**Elastic constant C33 and band gap of crystals that contain arsenic**

I calculated the elastic constant C33 and band gap of 9 crystals that contain arsenic with LDA in CP2K 2026.2, and the table below lists the results. With LDA, the calculated band gaps usually come out smaller than the measured values. Keep in mind that calculations of this kind do not establish that the crystals can be made. Some exist only on paper.

```
crystal,C33 (GPa),band gap (eV)
CuAsPCl (P3m1),59.2,0.208
ScAlAs2 (P3m1),95.4,1.459
In6As5P (P3m1),111.6,0.000
Al4Sb3As (R3m),118.5,0.522
Al2GaBiAs2 (P3m1),126.1,0.000
GaIn2AsP2 (P3m1),138.4,0.318
AlGa2As2N (P3m1),202.2,0.000
AlBAs2 (R3m),237.7,0.440
B3SbAsP (P3m1),338.0,0.516
```

Averaged over the 3 crystals that contain gallium, the band gap is 0.106 eV. For the rest it is 0.524 eV. As far as I can tell, the elastic constant C33 and the band gap vary independently in this table.